# Computed lattice parameter a, density and density of states near the Fermi level for crystals of the NiAs type

Calculations with rSCAN in VASP 6.6.1 supply the lattice parameter a, density and density of states near the Fermi level of 9 crystals of the NiAs type, which the following table sets side by side.

| crystal | a (Å) | density (g/cm³) | DOS within 0.2 eV of the Fermi level (states/eV per atom) |
|---|---|---|---|
| CrN | 2.694 | 6.836 | 0.69 |
| NiSb | 3.922 | 8.771 | 0.45 |
| ZnSe | 3.782 | 6.325 | 0.08 |
| NiSe | 3.652 | 7.550 | 0.63 |
| PdTe | 4.188 | 8.932 | 0.52 |
| SiGe | 3.773 | 4.679 | 0.34 |
| WN | 2.826 | 16.447 | 0.39 |
| GaAs | 3.754 | 6.274 | 0.40 |
| ZrN | 3.197 | 6.990 | 0.32 |

The lattice parameter a ranges from 2.694 Å for CrN up to 4.188 Å for PdTe. The density of states near the Fermi level and the lattice parameter a show no clear relation in this table. The 3 crystals that contain nitrogen have a mean lattice parameter a of 2.906 Å, while the others average 3.845 Å.